Crystals that contain scandium compared by formation energy and Young's modulus

Calculations with PET-OMat-S in UPET give the formation energy and Young's modulus of the 11 crystals that contain scandium collected in the table. The mean atomic mass needs no calculation of this kind, since it follows from the formula alone.

```
crystal             formation energy (eV/atom)  Young's modulus (GPa)  mean atomic mass (u)
KScI2N2 (P4/mbm)                         -0.97                  26.72                    61
LaSc7 (P-6m2)                             0.04                  58.31                    57
NaY2ScS4 (C2/m)                          -1.89                 110.82                    47
ErScC4 (Pmmm)                             0.08                 233.87                    43
ScNbSi4 (I4/mmm)                         -0.19                 172.76                    42
ScGaN2 (P4/mmm)                          -0.93                 322.46                    36
Sc3Al3In2N8 (C2/m)                       -1.01                 303.82                    35
Sc7GaN8 (C2/m)                           -1.71                 325.60                    31
Sc3CoBC3 (Cm)                            -0.49                 250.71                    30
Sc2AlN3 (P-3m1)                          -1.67                 336.05                    26
ScTiB4 (Immm)                            -0.93                 499.52                    23
```

On the whole, the Young's modulus is lower where the mean atomic mass is higher, though the tendency is not without exceptions. An exception is ScGaN2: its mean atomic mass is higher than that of Sc3CoBC3 (36 u against 30 u), yet its Young's modulus is higher (322.46 GPa against 250.71 GPa). Of all the crystals listed, ScTiB4 has the highest Young's modulus (499.52 GPa) and KScI2N2 the lowest (26.72 GPa).

The calculations leave open whether each of these crystals can be made, and some of them have so far existed only on paper.